Table 1 gives calculated values of Fermi velocity and density of states near the Fermi level for 13 crystals that contain copper. The calculations used PBE and were run in Quantum ESPRESSO 7.5. Before these calculations, all structures had been relaxed with r2SCAN. The column of mean atomic masses is derived from the formulas, not from the calculations.

```
crystal  structure  mean Fermi velocity (×10⁵ m/s)  mean atomic mass (u)  DOS within 0.2 eV of the Fermi level (states/eV per atom)
CuW         P4/nmm                           4.089                   124                                                      0.559
CuPtMo2       P4mm                           2.771                   113                                                      0.741
CuIrMo2       P4mm                           2.218                   112                                                      1.219
InCuAg2      P-6m2                          10.530                    99                                                      0.271
CuAgSn        I4mm                          10.403                    97                                                      0.294
InCuAg        I4mm                          11.818                    95                                                      0.254
CuRhMo2       P4mm                           2.273                    90                                                      1.221
CuRuMo2       P4mm                           2.508                    89                                                      1.028
CuMo        P4/nmm                           4.105                    80                                                      0.617
ZrCu        P4/nmm                           4.819                    77                                                      0.604
AlCuRu2    Heusler                           3.553                    73                                                      1.222
TiCu        P4/nmm                           3.802                    56                                                      0.621
Ti2AlCu     I4/mmm                           3.125                    47                                                      1.165
```

The data show a tendency for the density of states near the Fermi level and the Fermi velocity to move in opposite directions. A crystal with a higher density of states near the Fermi level mostly has a lower Fermi velocity. One exception concerns AlCuRu2 and CuRuMo2. Of the two, AlCuRu2 has the higher density of states near the Fermi level, at 1.222 states/eV per atom compared with 1.028 states/eV per atom. Its Fermi velocity of 3.553 ×10⁵ m/s is nevertheless higher than the 2.508 ×10⁵ m/s found for CuRuMo2. Crystals that contain silver number 3 in this table. Their mean density of states near the Fermi level is 0.273 states/eV per atom, compared with 0.900 states/eV per atom for the others. Across the table, the density of states near the Fermi level is highest for AlCuRu2 and lowest for InCuAg. The two values are 1.222 states/eV per atom and 0.254 states/eV per atom.